Density, Young's modulus, volume per atom and bulk modulus of crystals that contain antimony

Each of the 9 crystals that contain antimony in the table was calculated with PET-OMat-S in UPET 0.3.1, and the columns give the density, Young's modulus, volume per atom and bulk modulus that came out.

```
crystal       structure  density (g/cm³)  Young's modulus (GPa)  volume per atom (Å³)  bulk modulus (GPa)
ScIn4SbAs5N        P3m1              5.0                     26                  28.1                  46
Na2Al2SiSb         P4mm              2.9                     36                  24.1                  29
In6Sb5P           P-4m2              5.3                     50                  34.7                  41
AlIn4Sb4As           P1              5.2                     54                  33.6                  41
Al3In3Sb4AsP         Cm              4.7                     59                  30.3                  45
Al3GaIn2Sb6        P3m1              4.8                     59                  32.3                  44
Al3SbAs2           P3m1              3.8                     85                  25.7                  59
Mn3NiSb3As5          Pm              7.5                    149                  17.8                 117
TaNb3Sb2As2          Cm              9.0                    189                  19.6                 145
```

Among these crystals, Na2Al2SiSb has the lowest bulk modulus, 29 GPa, while TaNb3Sb2As2 has the highest bulk modulus, 145 GPa. If you compare two crystals from the table, the one with the higher Young's modulus usually also has the higher bulk modulus. An example that breaks the trend is AlIn4Sb4As, which has a higher Young's modulus than ScIn4SbAs5N (54 GPa and 26 GPa) but a bulk modulus that is lower (41 GPa and 46 GPa). Averaged over the 5 crystals that contain indium, the bulk modulus is 43 GPa. For the remaining crystals the average is 88 GPa. Whether a given crystal can be made is outside what these calculations reveal, and a few of those listed exist only on paper.